Calculations with PBE in VASP 6.6.1 give the volume per atom and density for the 18 crystals of space group Cmmm in the table below. Note the difference in origin: the mean atomic mass follows from the formula, while the other values were calculated.

| crystal | mean atomic mass (u) | volume per atom (Å³) | density (g/cm³) |
|---|---|---|---|
| SnPb3Se4 | 132 | 29.5 | 7.42 |
| YSbI6 | 122 | 36.9 | 5.47 |
| Sn3TeS2 | 91 | 31.1 | 4.88 |
| Hf2Si3 | 88 | 28.9 | 5.07 |
| NbSnSe4 | 88 | 27.1 | 5.38 |
| AlRh2 | 78 | 14.6 | 8.82 |
| PtSi3Ge2 | 71 | 20.4 | 5.77 |
| Ti5W | 71 | 17.0 | 6.91 |
| SiGe6 | 66 | 20.2 | 5.46 |
| CaInH | 52 | 30.9 | 2.79 |
| WC4 | 46 | 11.2 | 6.85 |
| Mg4Cd | 42 | 24.5 | 2.84 |
| SrSi4 | 40 | 21.8 | 3.05 |
| Mg3Zn2O | 37 | 20.9 | 2.90 |
| Al | 27 | 18.8 | 2.39 |
| CsBe6C3 | 22 | 17.2 | 2.15 |
| Be | 9 | 9.8 | 1.53 |
| H | 1 | 14.2 | 0.12 |

As a rule of thumb, a larger volume per atom goes with a higher mean atomic mass in this table, with some exceptions. SrSi4 and AlRh2 go against this. Although SrSi4 has the larger volume per atom of the two (21.8 Å³ and 14.6 Å³), its mean atomic mass of 40 u is lower than the 78 u of AlRh2. A further exception is found for Mg3Zn2O and Ti5W. The volume per atom of Mg3Zn2O is larger (20.9 Å³ against 17.0 Å³), but its mean atomic mass of 37 u is lower than the 71 u of Ti5W. The 3 crystals that contain tin have a mean volume per atom of 29.2 Å³, the others one of 20.5 Å³. The volume per atom is largest for YSbI6, at 36.9 Å³, and smallest for Be, at 9.8 Å³.